Using VASP with mBJ, the effective electron mass and minimum direct gap were calculated for 8 crystals of space group Amm2, and the table below presents them side by side. Before these calculations, the crystal structures had been relaxed with a different method, namely r2SCAN. Mean atomic mass is included for comparison, but it comes from the formula and not from the calculations.

| crystal | mean atomic mass (u) | electron mass (mₑ) | minimum direct gap (eV) |
|---|---|---|---|
| Sc2Al3InN6 | 31 | 0.56 | 2.73 |
| BaSrTi2O6 | 42 | 0.90 | 3.10 |
| CaTi2PbO6 | 44 | 1.03 | 3.25 |
| CsLuTi2O6 | 50 | 2.04 | 3.75 |
| CaHf2SnO6 | 61 | 0.97 | 4.00 |
| BaCaZr2O6 | 46 | 0.87 | 4.73 |
| SrZr2PbO6 | 57 | 0.82 | 4.81 |
| SrCaHf2O6 | 58 | 0.65 | 5.50 |

No clear trend emerges when the minimum direct gap is set against the effective electron mass for the crystals listed here. If we separate out the 3 crystals that contain titanium, their mean effective electron mass is 1.32 mₑ, while the others average 0.77 mₑ.